For this table we took 7 crystals that contain lead and ran SCAN+rVV10 calculations in VASP to get their band gaps. Before any of this, the crystal structures had been relaxed with r2SCAN. We did not compute the mean atomic mass. We just read it off the chemical formula.

```
crystal             mean atomic mass (u)  band gap (eV)
Ge3PbO8 (Immm)                        46            1.0
Sn3PbO8 (Immm)                        58            0.7
MoPbO4 (I4_1md)                       61            1.4
MoPb3O8 (Immm)                        70            0.0
PbO2 (rutile)                         80            0.0
MgSn2Pb3Te6 (C2/m)                   137            0.6
HgSn2Pb3Te6 (C2/m)                   152            0.0
```

There was a rough trend the other way round: a higher mean atomic mass tended to come with a smaller band gap. MgSn2Pb3Te6 and MoPb3O8 were among the cases that broke the trend. With 137 u, MgSn2Pb3Te6 had a mean atomic mass that was higher than the 70 u of MoPb3O8, and still its band gap of 0.6 eV was larger than the 0.0 eV of MoPb3O8.